## Calculated density and lattice parameter a in crystals with the antifluorite structure

Here 9 crystals with the antifluorite structure are listed with density and lattice parameter a. These values were calculated in VASP with PBE. Mean atomic masses come from the chemical formula alone. Volumes from PBE tend to be slightly too large. The resulting densities are slightly too low.

| crystal | mean atomic mass (u) | density (g/cm³) | a (Å) |
|---|---|---|---|
| Mg2Al | 25.20 | 1.7 | 6.638 |
| Mg2V | 33.18 | 2.4 | 6.548 |
| Na2Se | 41.65 | 2.6 | 6.856 |
| Co2F | 45.62 | 6.1 | 5.308 |
| Be2Te | 48.54 | 4.3 | 6.078 |
| Zr2B | 64.42 | 6.2 | 5.930 |
| K2Hf | 85.56 | 2.4 | 8.877 |
| Ir2P | 138.47 | 15.8 | 5.593 |
| Pt2Te | 172.59 | 13.8 | 6.299 |

A higher density mostly goes with a smaller lattice parameter a. This is a tendency, not a strict rule. Compare Pt2Te with Co2F. The density of Pt2Te is higher: 13.8 g/cm³ against 6.1 g/cm³. The lattice parameter a of Pt2Te is larger: 6.299 Å against 5.308 Å.